Calculated volume per atom, maximum zone-centre phonon frequency without LO shift and density of crystals that contain aluminium

In this experiment the volume per atom, maximum zone-centre phonon frequency without LO shift and density of 10 crystals that contain aluminium were computed with CHGNet 0.3.0, and the chgnet package was used for all runs. The table collects the results.

| crystal | volume per atom (Å³) | max. phonon at Γ, no LO shift (cm⁻¹) | density (g/cm³) |
|---|---|---|---|
| ScAl3C3 (P6_3/mmc) | 11.7 | 705 | 3.28 |
| InAlSb2 (P-4m2) | 33.3 | 214 | 4.81 |
| LaScAl2O6 (I-42m) | 10.4 | 737 | 5.34 |
| Cr2Al (I4/mmm) | 12.6 | 322 | 5.76 |
| LaAl2SbO6 (R32) | 11.0 | 679 | 6.17 |
| YAlBi2O6 (P4/mmm) | 13.7 | 807 | 7.61 |
| LaLu2AlO6 (Amm2) | 12.9 | 615 | 7.87 |
| AlRuBi2O6 (P4/mmm) | 11.9 | 761 | 8.96 |
| LuAlBi2O6 (P4/mmm) | 13.1 | 815 | 9.08 |
| AlTlBi2O6 (P4/mmm) | 13.5 | 854 | 9.19 |

- The maximum zone-centre phonon frequency without LO shift spans from 214 cm⁻¹ for InAlSb2 to 854 cm⁻¹ for AlTlBi2O6.
- As a rule, where the maximum zone-centre phonon frequency without LO shift is higher, the density is higher too.
- The tendency does not hold for ScAl3C3 compared with Cr2Al. With 705 cm⁻¹ its maximum zone-centre phonon frequency without LO shift is higher than the 322 cm⁻¹ of Cr2Al, while its density of 3.28 g/cm³ is lower than 5.76 g/cm³.